For 6 point defects in crystals that contain barium, the maximum atomic spin moment and density of states near the Fermi level given here were obtained from calculations with PBE, performed in SIESTA 5.4.2. Prior to these calculations, the structures were relaxed with PBEsol.

```
crystal	crystal structure	defect	max. spin moment of an atom (μB)	DOS within 0.4 eV of the Fermi level (states/eV per atom)
Ba2Mn3As2O2	I-4m2	Ge-doped, cell of 36 atoms	3.9	0.289
Ba2MnFeO6	P4/mmm	4.17% F	3.0	0.293
BaCoO3	P6_3/mmc	Co vacancy, cell of 29 atoms	1.3	0.457
BaTi2As2O	P4/mmm	Mn-doped, cell of 24 atoms	3.0	0.552
BaHfAl6Ni4	P6/mmm	Co-doped, cell of 36 atoms	0.4	0.635
BaRuO3	cubic perovskite	Pb-doped, cell of 35 atoms	1.0	0.644
```

In general, the maximum atomic spin moment tends to be smaller where the density of states near the Fermi level is higher. Mn-doped BaTi2As2O and the Co vacancy in BaCoO3 do not follow the tendency. The density of states near the Fermi level is 0.552 states/eV per atom for Mn-doped BaTi2As2O and 0.457 states/eV per atom for the Co vacancy in BaCoO3, so higher for Mn-doped BaTi2As2O, while the maximum atomic spin moment of Mn-doped BaTi2As2O (3.0 μB) is larger than that of the Co vacancy in BaCoO3 (1.3 μB). Among the crystals in the table, Pb-doped BaRuO3 has the highest density of states near the Fermi level, at 0.644 states/eV per atom, and Ge-doped Ba2Mn3As2O2 has the lowest density of states near the Fermi level, at 0.289 states/eV per atom.